Calculated volume per atom and formation energy for crystals that contain aluminium

We calculated the volume per atom and formation energy of 14 crystals that contain aluminium with MACE-MPA-0 in MACE, and the table collects the results.

```
crystal            volume per atom (Å³)  formation energy (eV/atom)
InAlN2 (R3m)                      13.08                      -0.595
AlN (Pa-3)                        10.11                      -1.091
Al2FeCo3 (P-3m1)                  11.67                      -0.404
MgAl4 (I4/mmm)                    17.55                       0.013
TaAlGe2O6 (Fm-3m)                 11.61                      -2.078
Y2AlGaN4 (P3m1)                   14.76                      -1.059
Al5GaN6 (P3m1)                    10.85                      -1.297
Y2AlBN4 (Cm)                      13.43                      -1.065
NbMnAlCo (F-43m)                  13.29                      -0.354
AlInAg2O4 (P-31m)                 13.26                      -1.608
Sc4AlN5 (R-3m)                    10.90                      -1.784
AlGa7As5P3 (Cm)                   22.52                      -0.399
Mg5Al3 (Amm2)                     20.18                       0.017
HfVAl2Sb2 (F222)                  19.23                      -0.098
```

The formation energy and the volume per atom tend to rise together: a higher formation energy usually means a larger volume per atom. The tendency does not hold for AlN and TaAlGe2O6. Although AlN has the higher formation energy, -1.091 eV/atom compared with -2.078 eV/atom, its volume per atom of 10.11 Å³ is smaller than the 11.61 Å³ of TaAlGe2O6. Another exception is Al2FeCo3 compared with Y2AlBN4. Although Al2FeCo3 has the higher formation energy, -0.404 eV/atom against -1.065 eV/atom for Y2AlBN4, it has a smaller volume per atom: 11.67 Å³ against 13.43 Å³.